# Worked example: ionisation energy, mean nearest-neighbour distance and minimum direct gap of films with (10-11) faces that contain oxygen

The table below lists the ionisation energy, mean nearest-neighbour distance and minimum direct gap of 7 films with (10-11) faces that contain oxygen, all calculated with r2SCAN in VASP.

| crystal | crystal structure | film | ionisation energy (eV) | mean nearest-neighbour distance (Å) | minimum direct gap (eV) |
|---|---|---|---|---|---|
| TiO2(10-11) | P6_222 | 7.8 Å | 8.2 | 1.81 | 4.0 |
| GaSiO3(10-11) | P-31m | 10.1 Å | 7.2 | 1.76 | 3.8 |
| CdTiO3(10-11) | R-3 | 4.3 Å | 6.1 | 1.89 | 3.0 |
| LuInO3(10-11) | R-3 | 9.2 Å | 5.3 | 2.10 | 2.3 |
| La2SO2(10-11) | P-3m1 | 12.4 Å | 5.0 | 2.50 | 3.3 |
| Rb2CO3(10-11) | P6_3/mcm | 4.1 Å | 3.7 | 1.80 | 3.4 |
| La2O3(10-11) | P-3m1 | 11.8 Å | 2.2 | 2.29 | 1.5 |

In most cases, the crystal with the larger mean nearest-neighbour distance has the smaller minimum direct gap. A counterexample is found in La2SO2(10-11) and LuInO3(10-11): 2.50 Å against 2.10 Å in mean nearest-neighbour distance, so La2SO2(10-11) has the larger mean nearest-neighbour distance, but 3.3 eV against 2.3 eV in minimum direct gap, so its minimum direct gap is larger. Of the crystals in the table, La2SO2(10-11) has the largest mean nearest-neighbour distance, 2.50 Å, and GaSiO3(10-11) has the smallest, 1.76 Å.